Calculations with PBE+D3(BJ) in the unnamed plane-wave code were carried out for 11 crystals of space group P-3m1 that contain sulfur. The table lists the resulting band gap, elastic constant C13 and elastic constant C12.

\begin{tabular}{lrrr}
\hline
crystal & band gap (eV) & C13 (GPa) & C12 (GPa) \\
\hline
In2SeS & 0.56 & 13.23 & 22.4 \\
Hf2Se3S & 0.34 & 8.22 & 23.7 \\
Bi3Te2S & 0.00 & 27.83 & 24.3 \\
Ga2SeS & 1.21 & 9.93 & 25.8 \\
Al2SeS & 1.22 & 9.76 & 26.9 \\
HfSnS4 & 0.90 & 9.98 & 29.7 \\
NbSnS4 & 0.00 & 13.34 & 36.4 \\
W2Se3S & 0.63 & 12.25 & 40.3 \\
V2Se3S & 0.00 & 17.68 & 42.4 \\
TiPtS4 & 0.00 & 19.43 & 44.5 \\
Pt2SnS6 & 0.29 & 24.82 & 53.9 \\
\hline
\end{tabular}

A larger band gap mostly went together with a lower elastic constant C13. Against the tendency, HfSnS4 shows a larger band gap than Hf2Se3S (0.90 eV vs. 0.34 eV), while its elastic constant C13 is higher (9.98 GPa vs. 8.22 GPa). The band gap decreased at every step down the group: Al2SeS 1.22 eV, Ga2SeS 1.21 eV, In2SeS 0.56 eV.